Calculated elastic constant C11, minimum optical phonon frequency and elastic constant C12 of crystals of space group P3m1

This table gives calculated values of elastic constant C11, minimum optical phonon frequency and elastic constant C12 for 15 crystals of space group P3m1. The calculations were done with PET-OMat-S in UPET.

```
crystal     C11 (GPa)  min. optical phonon at Γ (cm⁻¹)  C12 (GPa)
Hg3SeS2            74                            22.52      33.64
Mg3Zn5SeS7         98                            26.25      46.22
Ge7Pb              87                            31.10      28.24
Zn6Se5S            95                            32.77      41.36
CdHgS2             74                            32.85      43.38
TiVSnC            126                            39.85      84.24
MnCoPt2           250                            42.14     155.08
Mg4SiSn3P8         83                            45.63      44.00
Co8NiMo           300                            46.63     167.31
VGeSnC             82                            48.66      47.31
Y4AlInN6          171                            55.90      96.89
TiAl2W3C2         299                            58.15      91.91
TiTa4NbC6         528                            71.62     172.45
Si3Ge             156                            92.20      43.55
TiTaNbN3          416                            95.26     169.98
```

The mean elastic constant C11 is 342 GPa for the 4 crystals that contain titanium, and 134 GPa for those that do not. In most cases, a crystal whose elastic constant C12 is higher also has a higher elastic constant C11. Compare CdHgS2 with Ge7Pb. Although CdHgS2 has the higher elastic constant C12 of the two (43.38 GPa and 28.24 GPa), its elastic constant C11 of 74 GPa is lower than the 87 GPa of Ge7Pb. We see this again for VGeSnC and Zn6Se5S. Here VGeSnC has the higher elastic constant C12, 47.31 GPa compared with 41.36 GPa for Zn6Se5S. Even so, its elastic constant C11 is lower, at 82 GPa as opposed to 95 GPa.